Computed surface energy and mean nearest-neighbour distance for films with (10-10) faces

Below are calculated surface energy and mean nearest-neighbour distance for 12 films with (10-10) faces. The values come from Stillinger-Weber calculations run in LAMMPS.

```
crystal,crystal structure,film,surface energy (J/m²),mean nearest-neighbour distance (Å)
HgSe(10-10),wurtzite,15.1 Å,0.461,2.63
CdTe(10-10),wurtzite,16.2 Å,0.477,2.82
ZnTe(10-10),wurtzite,11.3 Å,0.623,2.64
CdSe(10-10),wurtzite,15.2 Å,0.676,2.62
CdS(10-10),wurtzite,14.6 Å,0.796,2.53
Cd6TeSe2S3(10-10),P31m,6.5 Å,0.804,2.56
ZnSe(10-10),P6_3mc,10.3 Å,0.823,2.45
Zn3Se2S(10-10),P6_3mc,10.3 Å,0.867,2.40
Zn3Cd3TeSe3S2(10-10),P31m,6.3 Å,0.872,2.46
Zn2SeS(10-10),P6_3mc,10.3 Å,0.899,2.38
ZnS(10-10),P6_3mc,6.7 Å,1.034,2.34
GaN(10-10),wurtzite,5.5 Å,2.092,1.95
```

The largest mean nearest-neighbour distance belongs to CdTe(10-10) and the smallest mean nearest-neighbour distance to GaN(10-10). Where the surface energy is higher, the mean nearest-neighbour distance is usually smaller. Compare CdTe(10-10) and HgSe(10-10): surface energy 0.477 J/m² and 0.461 J/m², mean nearest-neighbour distance 2.82 Å and 2.63 Å. Despite the higher surface energy, CdTe(10-10) has the larger mean nearest-neighbour distance.